### Table of band gap, elastic constant C11 and shear modulus for crystals that contain zinc

I calculated the band gap, elastic constant C11 and shear modulus of 6 crystals that contain zinc with revPBE in SIESTA 5.4.2, and the table below lists the results. I took the mean atomic mass from the formula, not from the calculations.

```
crystal    structure  band gap (eV)  C11 (GPa)  shear modulus (GPa)  mean atomic mass (u)
ZnSiN2          P3m1            0.6        282                84.60                  30.4
ZnCu       CsCl type            0.0        165                53.62                  64.5
ZnO      zinc blende            0.9        155                41.37                  40.7
ZnAu       CsCl type            0.0        123                20.09                 131.2
YZn        CsCl type            0.0         92                33.37                  77.1
ZnSe     zinc blende            1.2         60                19.21                  72.2
```

Crystals with a higher elastic constant C11 mostly have a higher shear modulus as well, though not in every case. ZnAu and YZn do not fit the trend: elastic constant C11 123 GPa against 92 GPa, yet shear modulus 20.09 GPa against 33.37 GPa, so the shear modulus of ZnAu is lower. The elastic constant C11 runs from 60 GPa for ZnSe up to 282 GPa for ZnSiN2.